We consider 7 crystals that contain silver. Their minimum direct gaps were calculated at the HISS+SOC level with the unnamed code and are listed in the table. The geometries were taken from a preceding relaxation with HSE06. Unlike the other columns, the mean atomic mass is fixed by the formula and was not calculated.

```
crystal              mean atomic mass (u)  minimum direct gap (eV)
MgAg2GeSe2S2 (Fmm2)                 66.84                      1.8
Ag2SnSeS2 (Cmc2_1)                  79.59                      1.6
CdAg2GeSe2S2 (Fmm2)                 77.86                      1.5
ZnAg2GeSe2S2 (Fmm2)                 71.98                      1.5
Ag2HgGeSe2S2 (Fmm2)                 88.88                      1.2
SrAgBiSe3 (P2_1/m)                 106.90                      1.1
Ag2SnTe2Se (Cmc2_1)                111.44                      0.7
```

The minimum direct gap ranges from 0.7 eV for Ag2SnTe2Se to 1.8 eV for MgAg2GeSe2S2. A higher mean atomic mass is mostly accompanied by a smaller minimum direct gap in this set, though not in every case. Compared with ZnAg2GeSe2S2, Ag2SnSeS2 has a higher mean atomic mass (79.59 u versus 71.98 u) but a minimum direct gap that is larger (1.6 eV versus 1.5 eV), contrary to the general tendency. Taking only the 4 crystals that contain germanium, the mean minimum direct gap comes to 1.5 eV. Over all other entries it is 1.1 eV.